**Computed work function and density of states near the Fermi level for films that contain copper**

The 6 films that contain copper in the table below were calculated with r2SCAN+D3(BJ) in GPAW 26.7.0, and for each we give the work function and density of states near the Fermi level. Before the calculations reported here, each structure was relaxed with PBEsol.

\begin{tabular}{lrrrr}
\hline
crystal & crystal structure & film & work function (eV) & DOS within 0.2 eV of the Fermi level (states/eV per atom) \\
\hline
CuF2(010) & P2\_1/c & 9.3 Å & 7.4 & 0.740 \\
Al5Cu7Sn2(11-20) & – & 10 Å, Sn at the surface & 4.4 & 0.201 \\
Al2Cu(001) & Immm & 12.4 Å & 4.1 & 0.294 \\
CuSn(001) & – & 7 Å, Sn at the surface & 3.8 & 0.276 \\
Cu3Se2(100) & P-42\_1m & 12.5 Å & 5.6 & 0.669 \\
AlCu(10-10) & R-3m & 6.4 Å & 4.3 & 0.300 \\
\hline
\end{tabular}

- The work function ranges from 3.8 eV for CuSn(001) to 7.4 eV for CuF2(010).
- As a rule, though not a strict one, the density of states near the Fermi level increases along with the work function.
- One departure concerns Al5Cu7Sn2(11-20) and Al2Cu(001). With 4.4 eV, Al5Cu7Sn2(11-20) has a larger work function than Al2Cu(001) with 4.1 eV, but its density of states near the Fermi level is lower: 0.201 states/eV per atom compared with 0.294 states/eV per atom.
- The mean work function is 4.3 eV among the 3 entries that contain aluminium and 5.6 eV among those that do not.